# Computed volume per atom and minimum direct gap for crystals of space group Pmn2_1

Below are 7 crystals of space group Pmn2_1 with their volume per atom and minimum direct gap, each calculated with LDA using CP2K.

| crystal | volume per atom (Å³) | minimum direct gap (eV) |
|---|---|---|
| AlBN2 | 7.790 | 4.738 |
| HgSO4 | 12.312 | 1.930 |
| Ga2NCl | 16.790 | 1.817 |
| GeSnO4 | 10.372 | 1.275 |
| InAlN2 | 12.486 | 1.189 |
| In2NCl | 20.746 | 1.036 |
| SiGe3 | 21.159 | 0.243 |

The volume per atom and the minimum direct gap mostly run in opposite directions: a larger volume per atom usually comes with a smaller minimum direct gap. One exception involves HgSO4 and GeSnO4. The volume per atom of HgSO4 (12.312 Å³) exceeds that of GeSnO4 (10.372 Å³), while its minimum direct gap (1.930 eV) is larger than that of GeSnO4 (1.275 eV). AlBN2 shows the largest minimum direct gap in the table, at 4.738 eV, while SiGe3 shows the smallest minimum direct gap, at 0.243 eV.